Electron affinity, ionisation energy and minimum direct gap of films with (11-20) faces

Calculations with HISS+SOC in the unnamed plane-wave code gave the electron affinity, ionisation energy and minimum direct gap of 7 films with (11-20) faces. The table below shows the results. Before the calculations, all structures were relaxed with HSE06.

| crystal | crystal structure | film | electron affinity (eV) | ionisation energy (eV) | minimum direct gap (eV) |
|---|---|---|---|---|---|
| CdSnO3(11-20) | R3c | 11.1 Å | 4.971 | 8.09 | 3.120 |
| GaCdSbSe(11-20) | R3m | 15.1 Å | 3.777 | 5.40 | 1.623 |
| ScInSe2(11-20) | R3m | 9.6 Å | 3.637 | 5.15 | 1.514 |
| Hf2CN4(11-20) | P-3m1 | 3.5 Å | 2.663 | 5.77 | 3.132 |
| InBiO3(11-20) | R3c | 8.8 Å | 3.283 | 7.30 | 4.019 |
| BaNiF6(11-20) | R-3m | 7.3 Å | 6.429 | 11.55 | 5.119 |
| Zn4CdTeSe4(11-20) | R3m | 8.2 Å | 3.491 | 6.14 | 2.652 |

Most crystals with a larger minimum direct gap also show a higher ionisation energy. The tendency does not hold for Hf2CN4(11-20) and CdSnO3(11-20). The minimum direct gap of Hf2CN4(11-20) is larger: 3.132 eV against 3.120 eV. But its ionisation energy is lower: 5.77 eV against 8.09 eV. The minimum direct gap of BaNiF6(11-20) is 5.119 eV. This is the largest value in the table. The minimum direct gap of ScInSe2(11-20) is the smallest, at 1.514 eV.